Listed below are 10 films with (110) faces with their mean nearest-neighbour distance, density of states near the Fermi level and maximum atomic spin moment. All values were computed with PBEsol using VASP 6.6.1.

| crystal | crystal structure | film | mean nearest-neighbour distance (Å) | DOS within 0.2 eV of the Fermi level (states/eV per atom) | max. spin moment of an atom (μB) |
|---|---|---|---|---|---|
| CoNi3B2(110) | Fmm2 | 5.4 Å | 2.016 | 0.9 | 0.8 |
| HfCoIrSi2(110) | Cmme | 7.1 Å | 2.331 | 0.7 | 0.0 |
| Co(110) | – | 9 Å, Co at the surface | 2.357 | 1.1 | 1.8 |
| MnCo(110) | CsCl type | 6.0 Å | 2.378 | 1.2 | 3.2 |
| CoGe(110) | CsCl type | 8.2 Å | 2.410 | 0.8 | 0.3 |
| FeCoNi(110) | I4mm | 5.2 Å | 2.413 | 1.2 | 2.9 |
| Ti2Co3Pt(110) | – | 12 Å, Pt at the surface | 2.420 | 0.9 | 1.3 |
| Al2CoAg(110) | – | 8 Å, Al at the surface | 2.490 | 0.5 | 0.1 |
| ZnCo2Sn(110) | P4/mmm | 8.6 Å | 2.500 | 0.9 | 0.1 |
| FeRh(110) | CsCl type | 8.4 Å | 2.526 | 0.9 | 3.2 |

The table shows a broad positive relation between density of states near the Fermi level and maximum atomic spin moment: a higher density of states near the Fermi level usually accompanies a larger maximum atomic spin moment. An exception is Co(110): its density of states near the Fermi level is higher than that of FeRh(110) (1.1 states/eV per atom against 0.9 states/eV per atom), yet its maximum atomic spin moment is smaller (1.8 μB against 3.2 μB).